For 7 sheets that contain bromine, the band gap and mean nearest-neighbour distance given here were computed at the vdW-DF-C09 level using SIESTA.

| crystal | form | band gap (eV) | mean nearest-neighbour distance (Å) |
|---|---|---|---|
| Ag4I2BrCl | single layer | 1.92 | 2.742 |
| SrSbSe2Br | single layer | 0.00 | 2.898 |
| BrO3 | single layer | 0.81 | 1.750 |
| In2SbBr | single layer | 1.12 | 2.953 |
| TiBrN | 2 layers | 0.56 | 2.197 |
| ZnBr2 | single layer | 3.61 | 2.631 |
| VBrClO | 3 layers | 0.00 | 2.123 |

The largest mean nearest-neighbour distance in the table belongs to In2SbBr (2.953 Å), and the smallest to BrO3 (1.750 Å). The band gap and the mean nearest-neighbour distance appear to be unrelated for the crystals considered here.